# Formation energy, effective hole mass and minimum direct gap for a set of crystals of space group P2/m

Listed here are 11 crystals of space group P2/m together with their formation energy, effective hole mass and minimum direct gap, each calculated with PBEsol in VASP 6.6.1.

| crystal | formation energy (eV/atom) | hole mass (mₑ) | minimum direct gap (eV) |
|---|---|---|---|
| Li4YNbN4 | -1.056 | 0.5 | 1.005 |
| SiGe3O8 | -2.030 | 1.3 | 2.205 |
| NaMgHI2 | -0.890 | 0.7 | 3.064 |
| MgInSe2I | -0.645 | 0.4 | 0.780 |
| ScAl2GaN4 | -1.209 | 0.5 | 1.766 |
| BaSrNb4O12 | -2.952 | 1.2 | 3.669 |
| HfZn4SnO8 | -1.957 | 1.2 | 1.652 |
| NaLaMg4Bi4 | -0.475 | 0.2 | 0.482 |
| Sc5InN6 | -1.694 | 0.4 | 0.423 |
| Cu7AuO4 | -0.351 | 0.3 | 0.401 |
| YAl5N6 | -1.313 | 0.5 | 1.828 |

Cu7AuO4 shows the highest formation energy, -0.351 eV/atom, whereas BaSrNb4O12 shows the lowest, -2.952 eV/atom. The formation energy and the effective hole mass tend to move in opposite directions: where the formation energy is higher, the effective hole mass is mostly smaller. The tendency does not hold for NaMgHI2 and Sc5InN6. Although the formation energy of NaMgHI2 is higher (-0.890 eV/atom, compared with -1.694 eV/atom), its effective hole mass of 0.7 mₑ is larger than the 0.4 mₑ of Sc5InN6. Taking the 3 crystals that contain magnesium as a group gives a mean formation energy of -0.670 eV/atom, compared with -1.570 eV/atom for the rest of the table.